For 18 crystals that contain phosphorus, the shear modulus and Debye temperature given here were computed at the MACE-MPA-0 level using MACE 0.3.16. Calculations of this kind do not show whether all of these crystals can be made, and some of them exist only on paper.

| crystal | shear modulus (GPa) | elastic Debye temperature (K) |
|---|---|---|
| Cs2SiAsP (Ima2) | 6.19 | 130.82 |
| Ag3PO3 (R3c) | 14.81 | 206.26 |
| Sn3P4 (P-43m) | 24.12 | 261.60 |
| CaZrPI (R3m) | 25.00 | 258.42 |
| AlIn2As2P (Cm) | 27.48 | 273.89 |
| AlGa3In2As5P (Cm) | 28.65 | 277.25 |
| CaZn2AsP (P3m1) | 31.55 | 321.35 |
| Al3AsPN (P3m1) | 33.65 | 420.26 |
| SrCo2AsP (P4/mmm) | 35.97 | 316.82 |
| AlGa2In3P6 (Cm) | 36.16 | 345.02 |
| Al3GaInAs2P3 (Pm) | 37.26 | 372.47 |
| Al2GaIn2P5 (Cm) | 38.21 | 377.32 |
| Ca4AsPO (P4/mmm) | 38.23 | 419.42 |
| Al4GaAs3P2 (I-4m2) | 38.24 | 393.25 |
| MnAsPO6 (P312) | 73.04 | 608.54 |
| W2P3 (P-6m2) | 80.64 | 383.17 |
| MnCo2WP2 (Pmn2_1) | 100.75 | 464.08 |
| Mo2AsP (Pmn2_1) | 114.05 | 501.75 |

- The highest Debye temperature in the table belongs to MnAsPO6 (608.54 K), and the lowest to Cs2SiAsP (130.82 K).
- A higher shear modulus usually goes with a higher Debye temperature in this table.
- Al2GaIn2P5 and Al3AsPN run counter to this tendency. Al2GaIn2P5 has the higher shear modulus of the two, 38.21 GPa against 33.65 GPa, but a lower Debye temperature, 377.32 K against 420.26 K.
- Another exception concerns W2P3 and Ca4AsPO. Although the shear modulus of W2P3 (80.64 GPa) is higher than that of Ca4AsPO (38.23 GPa), the Debye temperature of W2P3 (383.17 K) is lower than that of Ca4AsPO (419.42 K).